# Computed lattice parameter c, volume per atom and Fermi velocity of selected crystals of space group P6/mmm that contain phosphorus

Calculations with PBEsol in the unnamed code supplied the lattice parameter c, volume per atom and Fermi velocity shown below for 6 crystals of space group P6/mmm that contain phosphorus. The mean atomic mass is not a calculated result but follows directly from the formula.

```
crystal  c (Å)  volume per atom (Å³)  mean Fermi velocity (×10⁵ m/s)  mean atomic mass (u)
TiP2     2.909                14.006                           5.136                 36.60
TaP2     2.897                14.298                           7.131                 80.97
NbP2     2.934                14.363                           6.393                 51.62
AlP2     3.071                15.025                          12.501                 29.64
ZrP2     3.337                15.934                           7.112                 51.06
ScP2     3.436                16.139                           8.129                 35.63
```

On the whole, the lattice parameter c is larger where the volume per atom is larger. The tendency does not hold for TaP2 and TiP2. With a volume per atom of 14.298 Å³, TaP2 exceeds TiP2 (14.006 Å³), while its lattice parameter c of 2.897 Å is smaller than the 2.909 Å of TiP2. No crystal in the table exceeds the lattice parameter c of ScP2, which is 3.436 Å, and none falls below that of TaP2, which is 2.897 Å.